Results for point defects in crystals that contain tin: distance to the site's neighbours, maximum gap near the Fermi level and change in volume per atom

For 6 point defects in crystals that contain tin, the following table gives the distance to the site's neighbours, maximum gap near the Fermi level and change in volume per atom as calculated with r2SCAN+D3(BJ) in the unnamed plane-wave code.

```
crystal     crystal structure                                            defect  mean distance to neighbours (Å)  max. gap near the Fermi level (eV)  change in volume (%)
SnSe2               CdI2 type                                          16.7% Hf                           2.6984                                0.49                 0.158
MgSnAsP            I2_12_12_1                        Ca-doped, cell of 40 atoms                           2.7793                                1.44                 1.491
PtSnS4                  P-3m1  11.1% In, +2% biaxial strain in the (0001) plane                           2.6208                                0.82                 0.081
Al2Ga2SnO8               C2/m                                           2.5% Cl                           2.4057                                3.51                 2.888
Sn2AsPCl2                  Pm                                             25% S                           2.5593                                1.61                 0.569
ZnSnP2                  I-42d                        Pt-doped, cell of 40 atoms                           2.3126                                0.46                -1.603
```

The maximum gap near the Fermi level and the change in volume per atom largely go together: a larger maximum gap near the Fermi level usually comes with a larger change in volume per atom. An exception is PtSnS4 with 11.1% In: its maximum gap near the Fermi level of 0.82 eV is larger than that of SnSe2 with 16.7% Hf (0.49 eV), while its change in volume per atom of 0.081 % is smaller than that of SnSe2 with 16.7% Hf (0.158 %). The maximum gap near the Fermi level ranges from 0.46 eV for Pt-doped ZnSnP2 to 3.51 eV for Al2Ga2SnO8 with 2.5% Cl.